The table lists the minimum optical phonon frequency, mean nearest-neighbour distance and elastic constant C11 of 8 crystals of space group P6_3/m. All values were calculated with PBE in the unnamed plane-wave code.

| crystal | min. optical phonon at Γ (cm⁻¹) | mean nearest-neighbour distance (Å) | C11 (GPa) |
|---|---|---|---|
| Sn3Sb4 | -43.61 | 2.9135 | 18 |
| Ge3Sb4 | -49.31 | 2.7379 | 33 |
| Sn3P4 | -145.83 | 2.5448 | 55 |
| Ge3P4 | -176.59 | 2.3661 | 70 |
| Sc3Ru2 | 44.62 | 2.6430 | 132 |
| Sn3N4 | 54.84 | 2.0515 | 143 |
| Ge3N4 | 105.20 | 1.8538 | 281 |
| Si3N4 | 176.41 | 1.7450 | 401 |

At one end of the mean nearest-neighbour distance column stands Sn3Sb4 with 2.9135 Å. At the other end stands Si3N4 with 1.7450 Å. As a rule here, the mean nearest-neighbour distance is smaller in crystals whose elastic constant C11 is higher. Compare Sc3Ru2 with Sn3P4. With 132 GPa against 55 GPa, Sc3Ru2 has the higher elastic constant C11. Its mean nearest-neighbour distance, however, is larger, at 2.6430 Å against 2.5448 Å. Replacing one element by the next one down its group raises the mean nearest-neighbour distance each time: Si3N4 1.7450 Å, Ge3N4 1.8538 Å, Sn3N4 2.0515 Å. Negative values in the table are imaginary frequencies, written with a minus sign. Where one appears, the structure is not stable as given.